For 18 crystals that contain carbon, the mean nearest-neighbour distance, density and formation energy were calculated with PBEsol using Quantum ESPRESSO, and the results are collected in the table below.

| crystal | mean nearest-neighbour distance (Å) | density (g/cm³) | formation energy (eV/atom) |
|---|---|---|---|
| ZrC (rock salt) | 2.33 | 6.74 | −0.937 |
| Mo2AsC (Pmm2) | 2.32 | 8.89 | −0.022 |
| Sc2C (I4_1/amd) | 2.25 | 3.36 | −0.457 |
| SrAl2C2 (P-3m1) | 2.23 | 3.95 | −0.133 |
| NbC (NiAs type) | 2.22 | 7.94 | −0.542 |
| HfNbCN (P3m1) | 2.22 | 11.00 | −1.198 |
| TaC (rock salt) | 2.22 | 14.64 | −0.681 |
| TaNbCN (P-6m2) | 2.21 | 11.37 | −0.823 |
| Hf2Ta3V2C7 (R3m) | 2.18 | 12.07 | −0.714 |
| HfWCN (P4/mmm) | 2.18 | 14.76 | −0.638 |
| Nb3VC2N2 (R3m) | 2.15 | 7.74 | −0.879 |
| V2SiC (R-3m) | 2.15 | 5.25 | −0.524 |
| Ta4CN (P31m) | 2.15 | 15.59 | −0.861 |
| Nb2V2WC5 (R-3m) | 2.14 | 8.85 | −0.410 |
| BaCo2CN (Fmmm) | 2.04 | 5.67 | −0.166 |
| Si3PbC4 (P3m1) | 1.91 | 5.84 | 0.354 |
| SrC2S2N2 (C2/c) | 1.52 | 2.61 | −0.464 |
| CO2 (P3_221) | 1.39 | 3.40 | −0.884 |

No clear relationship between the density and the mean nearest-neighbour distance emerges from this table.